Calculated surface energy, band gap and electron affinity of films with (100) faces

This table gives the surface energy, band gap and electron affinity for 6 films with (100) faces. The values come from calculations with PBEsol, done in Quantum ESPRESSO.

```
crystal       crystal structure    film  surface energy (J/m²)  band gap (eV)  electron affinity (eV)
ZrTiO4(100)                Pmma   3.9 Å                    0.7           2.88                    4.25
HfTiO4(100)                C2/m  15.0 Å                    1.3           1.98                    4.06
Al5As4P(100)               Imm2   8.0 Å                    0.8           1.14                    4.32
Ga3AsN2(100)               Imm2   5.1 Å                    1.0           0.97                    4.28
GaNO4(100)                  I-4   4.5 Å                   -0.6           3.20                    4.60
AlInO3(100)                C2/m  18.9 Å                    0.5           2.54                    4.14
```

The table shows an inverse link. A larger band gap mostly comes with a lower surface energy. Compare ZrTiO4(100) with AlInO3(100). The band gap is larger for ZrTiO4(100) (2.88 eV) than for AlInO3(100) (2.54 eV). Still, the surface energy of ZrTiO4(100) is higher, at 0.7 J/m² against 0.5 J/m².